Below you find the volume per atom and effective hole mass for 6 crystals of space group P4/mmm that contain chlorine. The numbers are calculated values. We used PBE in CP2K 2026.2.

```
crystal    volume per atom (Å³)  hole mass (mₑ)
Y3ClO4                     17.3            1.18
K2SnPbCl6                  36.4            0.15
CsPbI2Cl                   48.1            0.16
Tl5ICl4                    36.3            0.82
Li2BrCl                    19.3            1.19
Tl2ICl                     41.0            0.35
```

Of all crystals here, Li2BrCl has the largest effective hole mass: 1.19 mₑ. K2SnPbCl6 has the smallest effective hole mass: 0.15 mₑ. In most cases a larger volume per atom goes with a smaller effective hole mass. Compare CsPbI2Cl with K2SnPbCl6. The volume per atom is 48.1 Å³ for CsPbI2Cl and 36.4 Å³ for K2SnPbCl6. By the tendency, you would expect the opposite of what we find: the effective hole mass of CsPbI2Cl is larger, 0.16 mₑ against 0.15 mₑ. Compare K2SnPbCl6 with Tl5ICl4. The volume per atom is almost equal (36.4 Å³ and 36.3 Å³). The effective hole mass is not: 0.15 mₑ for K2SnPbCl6, 0.82 mₑ for Tl5ICl4.